**Effective hole mass and band gap calculated for crystals that contain zinc**

We calculated the effective hole mass and band gap of 12 crystals that contain zinc with PBE in CP2K 2026.2. The table gives the values. Before these calculations, the structures were relaxed with r2SCAN. The mean atomic mass was taken from the chemical formula and was not calculated.

| crystal | hole mass (mₑ) | band gap (eV) | mean atomic mass (u) |
|---|---|---|---|
| V2Zn3O8 (Cmce) | 1.504 | 2.687 | 33 |
| Mg3Zn5S8 (Pm) | 0.525 | 2.533 | 41 |
| Zn2SiSnO6 (R3) | 2.158 | 2.415 | 37 |
| Ca5ZnO6 (P-6m2) | 3.726 | 2.394 | 30 |
| ZnS (P6_3mc) | 0.396 | 2.146 | 49 |
| Mg3Zn5Se8 (Pm) | 0.388 | 1.693 | 64 |
| Mg3Zn5Te8 (Pm) | 0.306 | 1.475 | 89 |
| ZnSe (wurtzite) | 0.265 | 1.299 | 72 |
| Zn5CdSe4S2 (R3) | 0.297 | 1.191 | 68 |
| ZnCd5Se4S2 (R3) | 0.225 | 0.828 | 84 |
| ZnGeO2 (R-3m) | 0.635 | 0.448 | 43 |
| ZnHgS2 (P6_3mc) | 0.173 | 0.391 | 83 |

Of the crystals in the table, Ca5ZnO6 had the largest effective hole mass, at 3.726 mₑ, and ZnHgS2 the smallest effective hole mass, at 0.173 mₑ. Crystals with a higher mean atomic mass mostly had a smaller effective hole mass.

The tendency did not hold for Mg3Zn5Te8 and ZnSe. Although the mean atomic mass of Mg3Zn5Te8 was higher (89 u, compared with 72 u), its effective hole mass came out larger (0.306 mₑ, compared with 0.265 mₑ). The effective hole mass decreased step by step along Mg3Zn5S8 0.525 mₑ, Mg3Zn5Se8 0.388 mₑ, Mg3Zn5Te8 0.306 mₑ, where only one element changed, going down its group. The 4 crystals that contain oxygen had a mean effective hole mass of 2.006 mₑ, against 0.322 mₑ for the remaining crystals.